Below you'll find density of states near the Fermi level and distance to the site's neighbours of 8 point defects in crystals that contain boron, as calculated with HSE06 in the unnamed plane-wave code.

```
crystal  crystal structure                      defect  DOS within 0.4 eV of the Fermi level (states/eV per atom)  mean distance to neighbours (Å)
AgBF5                 P4/n                       10% O                                                       0.21                             1.96
MnB2                P6/mmm  Se-doped, cell of 24 atoms                                                       0.18                             2.01
NbB                   Cmcm  Ga-doped, cell of 28 atoms                                                       0.20                             2.11
B7P2N5                 R3m                    16.7% Te                                                       0.07                             2.14
NbB2                P6/mmm   V-doped, cell of 54 atoms                                                       0.29                             2.39
ScB2                P6/mmm  Lu-doped, cell of 54 atoms                                                       0.22                             2.55
W2B                 I4/mcm  Bi-doped, cell of 24 atoms                                                       0.40                             2.85
Nb5Ge3B           P6_3/mcm                    8.33% Sb                                                       0.39                             2.95
```

By and large, the density of states near the Fermi level is higher for crystals whose distance to the site's neighbours is larger. Not every crystal follows the trend. For B7P2N5 with 16.7% Te the distance to the site's neighbours is 2.14 Å, larger than the 1.96 Å of AgBF5 with 10% O, and still its density of states near the Fermi level (0.07 states/eV per atom) is lower than that of AgBF5 with 10% O (0.21 states/eV per atom).